We ran MS2 in VASP 6.6.1 on 11 crystals of three elements. What came out is the density, volume per atom and formation energy you see in the table. The mean atomic mass is just the formula, worked out. No calculation needed.

```
crystal,density (g/cm³),mean atomic mass (u),volume per atom (Å³),formation energy (eV/atom)
MgSiO3 (Imm2),3.883,20,8.6,-2.7573
Al3WN4 (P-6m2),7.500,40,8.9,-0.7965
Ta2WB6 (R-3m),12.562,68,9.0,-0.4088
Ta3MoC4 (Pm-3m),13.156,86,10.8,-0.3768
MgTiO3 (P4mm),3.242,24,12.3,-2.8725
SrMg2N2 (P-3m1),3.818,33,14.3,-0.7780
K2NiF6 (Fm-3m),3.164,28,14.6,-2.3174
Sb2SeO2 (I4/mmm),7.142,71,16.5,-0.9639
AgBiTe2 (P4/mmm),8.300,143,28.6,-0.0357
Cs2PtC2 (P-3m1),5.525,97,29.1,-0.0056
AlIn3Sb4 (P-43m),5.372,107,33.2,-0.1091
```

Which crystal has the largest volume per atom? That's AlIn3Sb4, at 33.2 Å³. The smallest belongs to MgSiO3, at 8.6 Å³. Now compare the mean atomic mass with the volume per atom. A higher mean atomic mass mostly comes with a larger volume per atom. But look at Al3WN4 and MgTiO3. Al3WN4 has the higher mean atomic mass, 40 u against 24 u. Yet its volume per atom is smaller: 8.9 Å³ against 12.3 Å³. Here's another one. Ta2WB6 has the higher mean atomic mass, 68 u against 28 u for K2NiF6. But its volume per atom is smaller: 9.0 Å³ against 14.6 Å³.